# Computed longitudinal speed of sound, estimated Vickers hardness and bulk modulus of crystals of space group Cm that contain arsenic

The table lists the longitudinal speed of sound, estimated Vickers hardness and bulk modulus of 10 crystals of space group Cm that contain arsenic, which we calculate with MACE-MPA-0 in MACE 0.3.16.

```
crystal,longitudinal speed of sound (km/s),estimated Vickers hardness (GPa),bulk modulus (GPa)
Ga5As4P,4.91,5.53,69
In6Sb5As,3.46,2.62,42
B6Sb5As,5.73,8.25,118
AlGa3Sb3As,4.16,3.99,51
Al6Sb5As,4.68,3.89,55
Al6Ga2As7P,5.79,5.42,81
Ga5SbAs4,4.31,4.42,57
Ga6Sb5As,3.97,3.90,49
AlGaIn2AsP3,5.34,5.17,75
AlIn5As6,4.08,3.35,55
```

A higher estimated Vickers hardness tends to go with a higher bulk modulus in this set. One exception involves Ga6Sb5As and AlIn5As6. The estimated Vickers hardness of Ga6Sb5As is higher (3.90 GPa against 3.35 GPa), but its bulk modulus is lower (49 GPa against 55 GPa). For the 3 crystals that contain indium, the mean estimated Vickers hardness is 3.71 GPa, while the remaining crystals average 5.06 GPa. Going down the group in B6Sb5As 8.25 GPa, Al6Sb5As 3.89 GPa, Ga6Sb5As 3.90 GPa, In6Sb5As 2.62 GPa, the estimated Vickers hardness does not move in one direction only.